Calculated volume per atom and density of crystals that contain aluminium

We calculate the volume per atom and density of 10 crystals that contain aluminium with PET-MAD-S 1.6, using UPET, and collect the values in the table below. The column for mean atomic mass comes from the formula alone and not from the calculations.

```
crystal      structure  mean atomic mass (u)  volume per atom (Å³)  density (g/cm³)
TiAl2Mo           P3m1                    49                  16.0             5.14
Y2AlIn3N6           Cm                    53                  12.8             6.84
Al3Ru2          I4/mmm                    57                  13.6             6.93
AlBiO3             R3m                    57                  11.2             8.45
Mg6AlB3S12          Pm                    27                  19.0             2.35
Al2In3As2P3       Imm2                    64                  24.5             4.34
BaAl4PbTe8        P422                   105                  34.2             5.11
Sr2Al5Ga3           P2                    52                  21.5             4.00
AlAg           WC type                    67                  16.5             6.77
Al4As3PO16         I-4                    26                  16.2             2.64
```

The table shows a general tendency for the density to decrease as the volume per atom increases, although not in every case. BaAl4PbTe8 and Mg6AlB3S12 go against this tendency: BaAl4PbTe8 has the larger volume per atom (34.2 Å³ against 19.0 Å³), yet its density is higher (5.11 g/cm³ against 2.35 g/cm³).

The higher density of BaAl4PbTe8 compared with Mg6AlB3S12 comes entirely from atomic mass. Its atoms weigh 105 u on average, those of Mg6AlB3S12 only 27 u, and this outweighs the larger volume per atom of BaAl4PbTe8. The volume per atom ranges from 11.2 Å³ for AlBiO3 to 34.2 Å³ for BaAl4PbTe8.